### Calculated maximum gap near the Fermi level, distance to the site's neighbours and change in volume per atom of point defects in crystals that contain chlorine

Listed below are the maximum gap near the Fermi level, distance to the site's neighbours and change in volume per atom of 8 point defects in crystals that contain chlorine. All values were obtained from calculations with PBE in GPAW.

```
crystal    crystal structure                                              defect  max. gap near the Fermi level (eV)  mean distance to neighbours (Å)  change in volume (%)
AgCl                    R-3m      6.25% S, −3% biaxial strain in the (111) plane                                 0.8                           2.5629                 0.863
RbCl                    R-3m     6.25% Ba, +1% biaxial strain in the (111) plane                                 4.6                           3.2842                 2.170
NaBiCl2F2               P4mm                           S-doped, cell of 24 atoms                                 1.9                           3.1177                 0.206
NaAgCl2                 P2/m                          Te-doped, cell of 24 atoms                                 1.5                           2.9015                 4.877
Na4BrCl3                Immm  16.7% Se, −0.75% biaxial strain in the (100) plane                                 3.2                           2.9542                 1.637
K2PtCl4               P4/mmm                          Se-doped, cell of 28 atoms                                 1.0                           2.3557                 1.437
KCl                rock salt                          Se-doped, cell of 32 atoms                                 3.7                           3.2847                 1.525
LiCl                wurtzite                          Te-doped, cell of 48 atoms                                 3.8                           2.7691                 2.211
```

The largest maximum gap near the Fermi level in the table is found for RbCl with 6.25% Ba (4.6 eV), the smallest for AgCl with 6.25% S (0.8 eV). A larger maximum gap near the Fermi level tends to go with a larger distance to the site's neighbours in this table. This does not hold for Te-doped LiCl and S-doped NaBiCl2F2. The maximum gap near the Fermi level of Te-doped LiCl is larger (3.8 eV against 1.9 eV), but its distance to the site's neighbours is smaller (2.7691 Å against 3.1177 Å).